For 9 films that contain tantalum, the surface energy and mean nearest-neighbour distance were calculated with LDA. The calculations were done in the unnamed plane-wave code. The table shows the results.

| crystal | crystal structure | film | surface energy (J/m²) | mean nearest-neighbour distance (Å) |
|---|---|---|---|---|
| TaRe(100) | Cmmm | 11.0 Å | 3.87 | 2.630 |
| TaW(100) | Cmmm | 8.0 Å | 3.82 | 2.646 |
| TaN(10-10) | P-62m | 16.3 Å | 3.16 | 2.061 |
| YTaC2(11-20) | R-3m | 4.9 Å | 3.11 | 2.187 |
| HfTiTaN3(11-20) | P3m1 | 6.1 Å | 3.03 | 2.033 |
| Ta2AsP(010) | Imm2 | 10.1 Å | 2.99 | 2.495 |
| TaGeC2(10-10) | P6_3mc | 5.6 Å | 1.87 | 1.962 |
| TaPbS2(11-20) | P6_3/mmc | 6.6 Å | 1.30 | 2.485 |
| LuTaO4(010) | Pc | 10.1 Å | 1.11 | 1.956 |

Of all crystals in the table, TaRe(100) has the highest surface energy, at 3.87 J/m². LuTaO4(010) has the lowest surface energy, at 1.11 J/m². In most cases, a larger mean nearest-neighbour distance goes with a higher surface energy. Comparing Ta2AsP(010) and TaN(10-10) shows an exception. The mean nearest-neighbour distance is larger for Ta2AsP(010) (2.495 Å) than for TaN(10-10) (2.061 Å). The surface energy, however, is lower for Ta2AsP(010) (2.99 J/m²) than for TaN(10-10) (3.16 J/m²). Compare Ta2AsP(010) and TaPbS2(11-20). Their mean nearest-neighbour distance is almost the same, 2.495 Å and 2.485 Å. Their surface energy is not, with 2.99 J/m² for Ta2AsP(010) and 1.30 J/m² for TaPbS2(11-20).